The table lists density of states near the Fermi level and work function for 15 films that contain hafnium, calculated with LDA in SIESTA 5.4.2. These calculations start from structures that had already been relaxed with r2SCAN.

| crystal | crystal structure | film | DOS within 0.2 eV of the Fermi level (states/eV per atom) | work function (eV) |
|---|---|---|---|---|
| SrHfB2C2(11-20) | P-3m1 | 8.9 Å | 0.357 | 2.294 |
| HfTiN2(010) | Pmmn | 4.4 Å | 0.455 | 2.459 |
| Zr2Hf3N5(010) | Immm | 4.5 Å | 0.456 | 2.475 |
| Hf2Si(100) | I4/mcm | 6.5 Å | 0.812 | 2.684 |
| HfSi(100) | Pnma | 6.8 Å | 0.459 | 2.784 |
| Hf3CN2(001) | Immm | 9.6 Å | 0.404 | 2.785 |
| ZrHfNbN3(11-20) | P3m1 | 9.5 Å | 0.413 | 2.949 |
| Hf4CN(010) | Cmmm | 7.5 Å | 0.847 | 3.026 |
| HfTi2CN2(010) | Imm2 | 8.7 Å | 0.290 | 3.205 |
| Zr5HfAgAu2(100) | Fmm2 | 9.2 Å | 1.216 | 3.384 |
| Hf2Ge(101) | I4/mcm | 10.2 Å | 0.663 | 3.517 |
| HfWO4(010) | Cmmm | 13.9 Å | 0.662 | 3.677 |
| Hf2NbC3(001) | I4/mmm | 20.4 Å | 0.234 | 3.723 |
| Hf2TiC3(10-10) | P-3m1 | 5.5 Å | 0.515 | 3.783 |
| HfB2(11-20) | P6/mmm | 10.9 Å | 0.435 | 4.477 |

The density of states near the Fermi level ranges from 0.234 states/eV per atom for Hf2NbC3(001) up to 1.216 states/eV per atom for Zr5HfAgAu2(100). For these crystals, the work function and the density of states near the Fermi level show no evident connection. The work function hardly differs between HfWO4(010) and Hf2NbC3(001), at 3.677 eV and 3.723 eV, while the density of states near the Fermi level is 0.662 states/eV per atom for HfWO4(010) and 0.234 states/eV per atom for Hf2NbC3(001).